Table of longitudinal speed of sound, minimum direct gap, birefringence and electronic permittivity for crystals that contain strontium

The table lists the longitudinal speed of sound, minimum direct gap, birefringence and electronic permittivity of 8 crystals that contain strontium, calculated with PBEsol in the unnamed code.

| crystal | longitudinal speed of sound (km/s) | minimum direct gap (eV) | birefringence, extraordinary less ordinary index | electronic relative permittivity |
|---|---|---|---|---|
| Sr2HfSiO6 (Fm-3m) | 7.20 | 4.292 | 0.00 | 4.28 |
| Sr3V2O8 (R-3m) | 5.51 | 3.818 | 0.01 | 3.91 |
| SrCaO2 (P-3m1) | 6.16 | 3.281 | 0.05 | 3.99 |
| BaSrZr2O6 (Fm-3m) | 7.09 | 3.236 | 0.00 | 4.78 |
| SrCaO2 (P4/mmm) | 6.66 | 3.232 | 0.00 | 3.88 |
| Sr2MgS3 (P-3m1) | 5.45 | 3.050 | 0.01 | 5.23 |
| BaSrTi2O6 (Fm-3m) | 7.73 | 1.833 | 0.00 | 6.52 |
| Sr2SiGeO6 (Fm-3m) | 8.07 | 1.354 | 0.00 | 4.31 |

Where the longitudinal speed of sound is higher, the birefringence is mostly lower. One exception: SrCaO2 (P-3m1) has a higher longitudinal speed of sound than Sr2MgS3 (6.16 km/s against 5.45 km/s), while its birefringence is higher (0.05 against 0.01).